Calculated electron affinity and band gap for films with (11-20) faces that contain nitrogen

In this exercise we look at 10 films with (11-20) faces that contain nitrogen. Their electron affinity and band gap were calculated with r2SCAN, using VASP, and are listed in the table.

```
crystal	crystal structure	film	electron affinity (eV)	band gap (eV)
CaCN2(11-20)	R-3m	7.4 Å	1.29	3.43
AlBN2(11-20)	P3m1	7.1 Å	2.18	2.96
GaAlN2(11-20)	R3m	6.3 Å	3.48	2.43
ScAlN2(11-20)	R3m	6.6 Å	2.05	2.37
ZnSiN2(11-20)	P3m1	7.6 Å	3.87	1.41
CdSiSbN(11-20)	P3m1	9.8 Å	3.92	0.98
ZnGeN2(11-20)	R3m	6.4 Å	4.77	0.96
ScInN2(11-20)	R-3m	14.8 Å	3.50	0.81
AlGaAsN(11-20)	R3m	7.1 Å	4.46	0.76
Ga2In2AsN3(11-20)	R3m	7.1 Å	4.53	0.60
```

Looking at the electron affinity column, the largest value belongs to ZnGeN2(11-20) (4.77 eV) and the smallest to CaCN2(11-20) (1.29 eV). A larger band gap mostly goes with a smaller electron affinity in this table. Against this tendency, CdSiSbN(11-20) has a larger band gap than ScInN2(11-20) (0.98 eV against 0.81 eV) and still a larger electron affinity (3.92 eV against 3.50 eV). Likewise, ZnGeN2(11-20) does not fit the pattern when set beside AlGaAsN(11-20). Its band gap is larger (0.96 eV against 0.76 eV), yet the electron affinity of ZnGeN2(11-20) is larger than that of AlGaAsN(11-20), 4.77 eV against 4.46 eV. Splitting the table, the 3 crystals that contain gallium give a mean electron affinity of 4.16 eV and the remaining ones 3.08 eV.